The table below lists the ionisation energy and band gap of 7 films that contain hafnium. I calculated all values with LAK in VASP. All structures come from an earlier relaxation with PBEsol.

| crystal | crystal structure | film | ionisation energy (eV) | band gap (eV) |
|---|---|---|---|---|
| HfWO4(100) | P2_1 | 9.8 Å | 4.712 | 0.5 |
| RbHfAgTe3(010) | P2_1/m | 12.5 Å | 4.788 | 1.2 |
| ZrHfSe4(100) | I-4m2 | 5.3 Å | 6.109 | 1.3 |
| Hf2SeO3(100) | – | 10 Å, Se at the surface | 5.952 | 1.3 |
| HfSnO4(010) | Cmmm | 13.6 Å | 7.720 | 2.5 |
| ZrHfO4(010) | P2_1/m | 7.1 Å | 6.166 | 4.1 |
| HfO2(100) | P4_2/nmc | 7.1 Å | 6.141 | 4.3 |

The ionisation energy ranges from 4.712 eV for HfWO4(100) to 7.720 eV for HfSnO4(010). A larger band gap usually goes with a higher ionisation energy here. HfO2(100) and HfSnO4(010) go against this: with 4.3 eV against 2.5 eV, HfO2(100) has the larger band gap, while its ionisation energy (6.141 eV) is lower than that of HfSnO4(010) (7.720 eV).